Table of band gap, electron affinity and ionisation energy, films that contain gallium

Calculated band gap, electron affinity and ionisation energy for 15 films that contain gallium follow. Method: HSEsol, program: VASP. Geometry came from a prior PBEsol relaxation.

| crystal | crystal structure | film | band gap (eV) | electron affinity (eV) | ionisation energy (eV) |
|---|---|---|---|---|---|
| GaAlSb2(11-20) | R3m | 6.5 Å | 0.298 | 4.8 | 5.136 |
| AlGa2SbAs2(010) | Imm2 | 8.3 Å | 1.331 | 3.9 | 5.246 |
| Ga4InSbAs4(11-20) | R3m | 8.3 Å | 1.447 | 3.8 | 5.263 |
| GaInSb2(11-20) | P3m1 | 6.7 Å | 0.996 | 4.4 | 5.346 |
| GaIn2As3(11-20) | P3m1 | 8.4 Å | 1.596 | 3.8 | 5.403 |
| AlGaInAs3(11-20) | P3m1 | 6.2 Å | 0.870 | 4.7 | 5.566 |
| GaInAs2(100) | Pmn2_1 | 4.2 Å | 2.200 | 3.5 | 5.652 |
| Ga3SbAsP(11-20) | P3m1 | 4.1 Å | 2.087 | 3.6 | 5.660 |
| GaCuO2(11-20) | P6_3/mmc | 7.4 Å | 2.124 | 3.6 | 5.720 |
| Ga2AsP(11-20) | R3m | 3.9 Å | 2.354 | 3.5 | 5.865 |
| GaInP2(100) | Pmn2_1 | 8.0 Å | 2.385 | 3.5 | 5.923 |
| GaIn3N4(010) | Cm | 5.2 Å | 1.418 | 4.6 | 5.997 |
| GaCuSe2(110) | I-42d | 4.0 Å | 2.810 | 3.5 | 6.284 |
| GaInS2(100) | Pmn2_1 | 5.7 Å | 1.339 | 5.0 | 6.292 |
| Ga3AlN4(010) | Cm | 6.3 Å | 3.309 | 3.4 | 6.736 |

Ionisation energy is highest for Ga3AlN4(010), at 6.736 eV, and lowest for GaAlSb2(11-20), at 5.136 eV. The table shows a tendency for ionisation energy to follow band gap. Crystals with a larger band gap mostly have a higher ionisation energy.

An exception: GaInAs2(100) has a larger band gap than GaInS2(100) (2.200 eV, 1.339 eV), while its ionisation energy of 5.652 eV is lower than the 6.292 eV of GaInS2(100). Ga4InSbAs4(11-20) is also an exception: it has the larger band gap (1.447 eV against 0.870 eV for AlGaInAs3(11-20)), yet its ionisation energy is lower, at 5.263 eV against 5.566 eV. Averaged over the 5 crystals that contain antimony, ionisation energy is 5.330 eV. Over the remaining crystals it is 5.944 eV.